Computed formation energy and effective electron mass for crystals of space group P3m1

The table below lists the formation energy and effective electron mass of 7 crystals of space group P3m1, calculated at the PBEsol level with SIESTA.

```
crystal,formation energy (eV/atom),electron mass (mₑ)
CdSnTeS,-0.273,0.39
YScGaN3,-1.538,0.35
MgZn5O6,-1.757,0.19
Zn2TeSe,-0.405,0.09
La2LuYO6,-3.570,1.00
YAlInN3,-1.056,0.42
SiSn3O8,-1.404,0.36
```

Comparing the formation energy with the effective electron mass, we find no clear trend in this table.